Density, formation energy and density of states near the Fermi level of crystals of four elements

The table lists the density, formation energy and density of states near the Fermi level of 10 crystals of four elements, calculated with LDA in VASP. The column of mean atomic mass is derived from the formula alone.

| crystal | structure | density (g/cm³) | formation energy (eV/atom) | mean atomic mass (u) | DOS within 0.2 eV of the Fermi level (states/eV per atom) |
|---|---|---|---|---|---|
| AlGa3PN3 | P3m1 | 5.04 | -0.7220 | 38.6 | 0.05 |
| Si2GeSnC2 | P3m1 | 4.98 | 0.3917 | 45.3 | 0.14 |
| SrHfFe2O6 | P4/mmm | 8.03 | -2.4074 | 47.4 | 0.56 |
| MnFe3CoNi | P4mm | 9.51 | -0.0301 | 56.7 | 1.56 |
| La2AlBiO6 | P4/mmm | 7.55 | -2.7425 | 61.0 | 0.21 |
| AlIn2AsP2 | P-3m1 | 5.67 | -0.1400 | 65.6 | 0.43 |
| TiWSe2S2 | P-6m2 | 6.72 | -0.9742 | 75.6 | 0.25 |
| TaNbSiC | R3m | 9.47 | -0.4328 | 78.5 | 0.66 |
| Ag4HgRh2Si | R3m | 11.74 | 0.0010 | 108.2 | 0.51 |
| Cd3BiSbAs2 | P-6m2 | 6.01 | 0.2672 | 116.8 | 0.24 |

Crystals with a higher density of states near the Fermi level mostly have a higher density as well. An exception: the density of states near the Fermi level of AlIn2AsP2 is higher than that of La2AlBiO6 (0.43 states/eV per atom against 0.21 states/eV per atom), but its density is lower (5.67 g/cm³ against 7.55 g/cm³).

A further counterexample is TaNbSiC compared with Ag4HgRh2Si. Its density of states near the Fermi level is higher (0.66 states/eV per atom against 0.51 states/eV per atom), and its density is nevertheless lower (9.47 g/cm³ against 11.74 g/cm³). The 3 crystals that contain aluminium have a mean density of 6.09 g/cm³, the others one of 8.07 g/cm³. The highest density belongs to Ag4HgRh2Si, at 11.74 g/cm³. The lowest belongs to Si2GeSnC2, at 4.98 g/cm³.